We ran PET-OMAD-S in UPET on 17 crystals of space group P2_13. What came out is the heat capacity at 300 K, elastic constant C44 and linear thermal expansion coefficient at 300 K you see in the table.

| crystal | isobaric heat capacity at 300 K (J/(K·mol of atoms)) | C44 (GPa) | linear thermal expansion at 300 K (×10⁻⁶/K) |
|---|---|---|---|
| OsSi | 21.85 | 138 | 4 |
| FeSi | 21.20 | 137 | 8 |
| TcSi | 22.05 | 120 | 7 |
| IrAsSe | 23.30 | 87 | 7 |
| CoSbS | 22.63 | 77 | 9 |
| IrSbS | 22.83 | 76 | 7 |
| IrSbSe | 23.71 | 66 | 7 |
| NiSbS | 23.45 | 54 | 11 |
| GaRh | 24.23 | 53 | 12 |
| TiSO | 20.56 | 51 | 7 |
| NiAsSe | 23.83 | 49 | 12 |
| GaPd | 24.59 | 48 | 14 |
| NiBiSe | 24.41 | 39 | 12 |
| PdAsS | 23.28 | 37 | 9 |
| PtBiSe | 24.56 | 32 | 10 |
| PdAsSe | 23.94 | 32 | 9 |
| PdBiSe | 24.51 | 28 | 11 |

Put the elastic constant C44 next to the heat capacity at 300 K. Mostly, when one goes up, the other goes down. But look at IrAsSe and TiSO. IrAsSe has the higher elastic constant C44, 87 GPa against 51 GPa. Yet its heat capacity at 300 K is higher: 23.30 J/(K·mol of atoms) against 20.56 J/(K·mol of atoms). Same thing with GaRh and PdAsS. Look at elastic constant C44 first. GaRh is at 53 GPa and PdAsS is at 37 GPa, so GaRh has the higher elastic constant C44. Now heat capacity at 300 K. GaRh is at 24.23 J/(K·mol of atoms) and PdAsS is at 23.28 J/(K·mol of atoms). So the heat capacity at 300 K of GaRh is higher. In the series NiBiSe 39 GPa, PdBiSe 28 GPa, PtBiSe 32 GPa, only one element changes, going down the group. The elastic constant C44 doesn't follow a simple trend here. There are 3 crystals here that contain silicon. On average their elastic constant C44 is 132 GPa, against 52 GPa for the remaining ones.